**Gap between filled and empty levels and maximum atomic spin moment, calculated for point defects in crystals that contain zirconium**

Listed below are gap between filled and empty levels and maximum atomic spin moment of 6 point defects in crystals that contain zirconium. All values were calculated with LDA using CP2K 2026.2. The crystal structures were relaxed beforehand with r2SCAN.

```
crystal     crystal structure                                      defect  gap between filled and empty levels (eV)  max. spin moment of an atom (μB)
Cs2ZrI3Br3                R3m                Zr vacancy, cell of 35 atoms                                       0.2                              0.96
MgZrTiO5                 Amm2                                        5% N                                       0.5                              0.79
Zr3Sn3N8                 R-3m  Zr vacancy (6-fold site), cell of 27 atoms                                       0.0                              0.56
ZrGeO4                 P4/nbm                  In-doped, cell of 24 atoms                                       0.0                              0.12
ZrO2                 P4_2/nmc                Zr vacancy, cell of 23 atoms                                       0.1                              0.77
ZrTiSe4                  Pmmn                Ti vacancy, cell of 23 atoms                                       0.0                              0.00
```

As a rule, though not in every case, the crystals with a larger gap between filled and empty levels also have a larger maximum atomic spin moment. An exception is MgZrTiO5 with 5% N. Its gap between filled and empty levels, 0.5 eV, is larger than that of the Zr vacancy in Cs2ZrI3Br3, 0.2 eV, but its maximum atomic spin moment, 0.79 μB, is smaller than the 0.96 μB of the Zr vacancy in Cs2ZrI3Br3.